# Minimum optical phonon frequency, maximum zone-centre phonon frequency without LO shift and Young's modulus for a set of crystals that contain aluminium

For this exercise I calculated the minimum optical phonon frequency, maximum zone-centre phonon frequency without LO shift and Young's modulus of 10 crystals that contain aluminium with PET-OMAD-S, running UPET, and collected the results in the table below. Unlike the other columns, the mean atomic mass needs no calculation beyond the formula.

```
crystal,structure,min. optical phonon at Γ (cm⁻¹),"max. phonon at Γ, no LO shift (cm⁻¹)",Young's modulus (GPa),mean atomic mass (u)
AlGaBi2,P4/mmm,-52,143.68,29,129
Al2In2BiSbAs2,Pmm2,42,314.78,58,96
GaAlSb2,Cm,54,238.68,69,85
AlIn6N7,I-4m2,60,623.68,146,58
Al2Ru,Fddd,124,457.88,242,52
Zr3Hf3Al6C10,P-3m1,50,802.44,354,50
YSc3Al2N6,Cm,123,706.51,156,30
Al2B6AsP7,P3m1,55,744.71,186,26
Al2PN,Cm,106,635.35,152,25
AlN,R3m,132,836.06,290,20
```

The Young's modulus ranges from 29 GPa for AlGaBi2 up to 354 GPa for Zr3Hf3Al6C10. On the whole, maximum zone-centre phonon frequency without LO shift rises with Young's modulus in this table, though not in every case. Not every pair fits. The maximum zone-centre phonon frequency without LO shift of Al2Ru is lower than that of YSc3Al2N6 (457.88 cm⁻¹ against 706.51 cm⁻¹), although the Young's modulus of Al2Ru is higher (242 GPa against 156 GPa). The table lists the phonon frequencies. Where one of them is negative, the frequency is in fact imaginary, which shows that this form of the structure is not stable.